### Crystals that contain gadolinium: formation energy and net spin moment per atom

The table below lists the formation energy and net spin moment per atom of 13 crystals that contain gadolinium, calculated with PBE in VASP. The mean atomic mass is taken from the formula of each crystal, not from the calculations.

```json
[
  {"crystal": "GdYV2O8 (I-4m2)", "mean atomic mass (u)": 39.67, "formation energy (eV/atom)": -3.05, "net moment per atom (μB)": 0.58},
  {"crystal": "LaGdV2O8 (I-4m2)", "mean atomic mass (u)": 43.84, "formation energy (eV/atom)": -3.05, "net moment per atom (μB)": 0.58},
  {"crystal": "Gd2ScAlO6 (P4/mmm)", "mean atomic mass (u)": 48.24, "formation energy (eV/atom)": -3.14, "net moment per atom (μB)": 1.40},
  {"crystal": "Gd2MnAlO6 (R-3)", "mean atomic mass (u)": 49.24, "formation energy (eV/atom)": -2.88, "net moment per atom (μB)": 1.80},
  {"crystal": "GdScO3 (Pmm2)", "mean atomic mass (u)": 50.04, "formation energy (eV/atom)": -3.24, "net moment per atom (μB)": 1.40},
  {"crystal": "GdGa2InO6 (Cm)", "mean atomic mass (u)": 50.75, "formation energy (eV/atom)": -2.08, "net moment per atom (μB)": 0.70},
  {"crystal": "Gd2O3 (Ia-3)", "mean atomic mass (u)": 72.50, "formation energy (eV/atom)": -3.50, "net moment per atom (μB)": 2.80},
  {"crystal": "NaGdGa6 (P4/mmm)", "mean atomic mass (u)": 74.82, "formation energy (eV/atom)": -0.24, "net moment per atom (μB)": 0.88},
  {"crystal": "GdCo5 (P6/mmm)", "mean atomic mass (u)": 75.32, "formation energy (eV/atom)": -0.07, "net moment per atom (μB)": 2.34},
  {"crystal": "GdZn3 (Pmmm)", "mean atomic mass (u)": 88.35, "formation energy (eV/atom)": -0.19, "net moment per atom (μB)": 1.95},
  {"crystal": "GdGaGe (P-6m2)", "mean atomic mass (u)": 99.87, "formation energy (eV/atom)": -0.63, "net moment per atom (μB)": 2.33},
  {"crystal": "GdCuPb (P6_3/mmc)", "mean atomic mass (u)": 142.67, "formation energy (eV/atom)": -0.36, "net moment per atom (μB)": 2.36},
  {"crystal": "GdTlHg (P6_3/mmc)", "mean atomic mass (u)": 187.41, "formation energy (eV/atom)": -0.32, "net moment per atom (μB)": 2.47}
]
```

Although their net spin moments per atom are close (2.34 μB for GdCo5, 2.36 μB for GdCuPb), the mean atomic masses of GdCo5 and GdCuPb differ clearly: 75.32 u against 142.67 u. In general, the mean atomic mass tends to be higher where the net spin moment per atom is larger, though not in every case.

Gd2O3 goes against this trend. Its net spin moment per atom is larger than that of GdGaGe, 2.80 μB against 2.33 μB. Yet its mean atomic mass is lower, 72.50 u against 99.87 u. Among the 7 crystals that contain oxygen, the net spin moment per atom averages 1.32 μB, while the others average 2.06 μB.

Some of the crystals here exist only on paper, and calculations of this kind cannot show whether all of them can be made.